The table below lists the electron affinity and band gap of 8 single layers that contain sulfur, all calculated with PBEsol in GPAW with local orbitals.

| crystal | electron affinity (eV) | band gap (eV) |
|---|---|---|
| SnS | 3.209 | 1.282 |
| Zr2Hf2Se3S5 | 5.362 | 0.452 |
| ZrHf2PtS8 | 5.448 | 0.752 |
| W2MoS6 | 3.975 | 1.881 |
| Sn2SeS | 3.372 | 0.964 |
| HfSn3Se2S6 | 5.870 | 0.436 |
| HfSn3S8 | 5.908 | 0.799 |
| ZrHfS4 | 5.409 | 0.922 |

Where the electron affinity is larger, the band gap is mostly smaller, though not in every case. Compare HfSn3S8 and Zr2Hf2Se3S5. Although HfSn3S8 has the larger electron affinity (5.908 eV, with 5.362 eV for Zr2Hf2Se3S5), its band gap is larger, at 0.799 eV against 0.452 eV.